Computed maximum zone-centre phonon frequency without LO shift, formation energy, mean nearest-neighbour distance and minimum optical phonon frequency for crystals that contain scandium

We calculated the maximum zone-centre phonon frequency without LO shift, formation energy, mean nearest-neighbour distance and minimum optical phonon frequency of 14 crystals that contain scandium with PET-OMat-S, using UPET, and collected the results in the table.

| crystal | max. phonon at Γ, no LO shift (cm⁻¹) | formation energy (eV/atom) | mean nearest-neighbour distance (Å) | min. optical phonon at Γ (cm⁻¹) |
|---|---|---|---|---|
| YScBN3 (Imm2) | 676.4 | -0.835 | 1.932 | -747.8 |
| Sc2BN3 (Immm) | 704.8 | -0.736 | 1.974 | -576.9 |
| Mg2ScTaS6 (Fm-3m) | 480.8 | -0.710 | 2.607 | -206.9 |
| Sc3Al3In2N8 (C2/m) | 709.4 | -1.012 | 2.117 | -185.1 |
| YSc6AlN8 (C2/m) | 639.6 | -1.782 | 2.187 | -154.0 |
| ScGeSbSe4 (I-4m2) | 249.3 | -0.662 | 2.751 | -123.3 |
| Sc2Ga3InN6 (Pm) | 617.4 | -0.576 | 2.161 | 41.8 |
| ScCuSe2 (I-42d) | 272.5 | -0.970 | 2.490 | 49.2 |
| Sc3BePS4 (P-43m) | 635.6 | -1.350 | 2.304 | 61.8 |
| Sc2BeP2Te (P-6m2) | 893.3 | -0.801 | 2.372 | 67.2 |
| MgScTlAg (F-43m) | 194.8 | -0.250 | 3.011 | 74.0 |
| Y6ScInN8 (P2/m) | 558.6 | -1.536 | 2.395 | 89.8 |
| YScGe (I4/mmm) | 241.1 | -0.749 | 2.955 | 94.4 |
| SrScC4 (C2/m) | 1711.1 | -0.076 | 1.688 | 111.7 |

The mean nearest-neighbour distance ranges from 1.688 Å for SrScC4 up to 3.011 Å for MgScTlAg. Compare the mean nearest-neighbour distance and maximum zone-centre phonon frequency without LO shift columns: a larger mean nearest-neighbour distance tends to go with a lower maximum zone-centre phonon frequency without LO shift. One pair that goes against it is Sc2BeP2Te (mean nearest-neighbour distance 2.372 Å, maximum zone-centre phonon frequency without LO shift 893.3 cm⁻¹) and YScBN3 (mean nearest-neighbour distance 1.932 Å, maximum zone-centre phonon frequency without LO shift 676.4 cm⁻¹). Sc2BeP2Te has the larger mean nearest-neighbour distance, yet its maximum zone-centre phonon frequency without LO shift is higher.

Negative entries here are imaginary frequencies written as negative numbers. Each one shows that the structure is not stable in this form.